We calculate the work function and maximum atomic spin moment of 7 films with (111) faces with PBEsol, using VASP, and collect the results in the table below.

```
crystal         crystal structure                    film  work function (eV)  max. spin moment of an atom (μB)
CeB6(111)                   Pm-3m                   4.7 Å               4.117                              0.49
Fe3Ge(111)                      –  8 Å, Fe at the surface               4.773                              2.29
K2MoCl6(111)                Fm-3m                  22.5 Å               5.127                              1.61
Co(111)                       fcc                  18.0 Å               5.162                              1.69
Fe2Ni3Pd3(111)                  –  8 Å, Pd at the surface               5.253                              2.95
NbMnPt6(111)                    –  9 Å, Nb at the surface               5.479                              3.78
TaMnPt6(111)                    –  9 Å, Ta at the surface               5.559                              3.78
```

Crystals with a larger maximum atomic spin moment tend to have a larger work function as well, although the trend is not strict. The tendency does not hold for Fe3Ge(111) and K2MoCl6(111). With a maximum atomic spin moment of 2.29 μB, Fe3Ge(111) exceeds K2MoCl6(111) (1.61 μB) in this respect, but its work function of 4.773 eV is smaller than that of K2MoCl6(111), which is 5.127 eV.